Young's modulus, elastic constant C44 and volume per atom of crystals of three elements from calculation

The table lists the Young's modulus, elastic constant C44 and volume per atom of 15 crystals of three elements, calculated with MACE-MPA-0 in MACE.

```
crystal      structure  Young's modulus (GPa)  C44 (GPa)  volume per atom (Å³)
Ta3Pt5W2        P4/mmm                    334        160                16.042
AlNiCu2           R-3m                    152         56                12.470
Na2TeO3            P-3                     41          8                15.724
InAg6Sn         P4/mmm                     46         23                19.271
SrSi2Ge2         P-3m1                     38         30                22.886
TiAlCo4          F-43m                    192         85                12.149
Th2ZrO6          P-3m1                    231        121                13.679
MgCd3Se4          P3m1                     38         12                29.505
BaMg2P2          P-3m1                     96         46                24.952
VCoSi     half-Heusler                    195         75                13.646
Hf5SnN8           R-3m                    191         61                13.228
YGa2N3           P-3m1                    109         54                11.346
Sr3NiO4          Pm-3m                    150         57                15.873
Mn5CdS          P4/mmm                     98         34                13.887
LiRhO2            R-3m                    111         35                 9.784
```

The Young's modulus and the elastic constant C44 tend to rise together: a higher Young's modulus usually comes with a higher elastic constant C44. Na2TeO3 and SrSi2Ge2 run against this tendency. The Young's modulus is 41 GPa for Na2TeO3 and 38 GPa for SrSi2Ge2, but the elastic constant C44 of Na2TeO3, 8 GPa, is lower than that of SrSi2Ge2, 30 GPa. Ta3Pt5W2 shows the highest elastic constant C44 in the table, 160 GPa, while Na2TeO3 shows the lowest, 8 GPa.